A comparison of maximum atomic spin moments among crystals of three elements

This screening covered 9 crystals of three elements. Their maximum atomic spin moments were computed with optB88-vdW in SIESTA 5.4.2 and are collected in the table. The atomic positions and cell shapes had already been relaxed with PBE+D3(BJ), not with the method used for these calculations. The mean atomic mass column needs no calculation, since it is fixed by the formula of each crystal.

| crystal | structure | max. spin moment of an atom (μB) | mean atomic mass (u) |
|---|---|---|---|
| VPtTe4 | P2/m | 1.8 | 126.07 |
| VBiSe4 | P-6m2 | 1.2 | 95.97 |
| VPtSe4 | P-3m1 | 1.4 | 93.65 |
| Fe4Te3Se | P4mm | 2.1 | 85.64 |
| Mn4Te3Se | P4mm | 1.7 | 85.19 |
| VWS4 | P-6m2 | 0.6 | 60.50 |
| VBrCl | Cm | 2.7 | 55.43 |
| VSnS4 | P-3m1 | 1.2 | 49.65 |
| VCrS4 | P2/m | 1.9 | 38.53 |

The largest maximum atomic spin moment in the table, 2.7 μB, is found for VBrCl. At the other end, VWS4 has the smallest maximum atomic spin moment, 0.6 μB. Set against the mean atomic mass, the maximum atomic spin moment of these crystals shows no evident trend. The 3 crystals that contain sulfur have a mean maximum atomic spin moment of 1.2 μB, compared with 1.8 μB for the rest.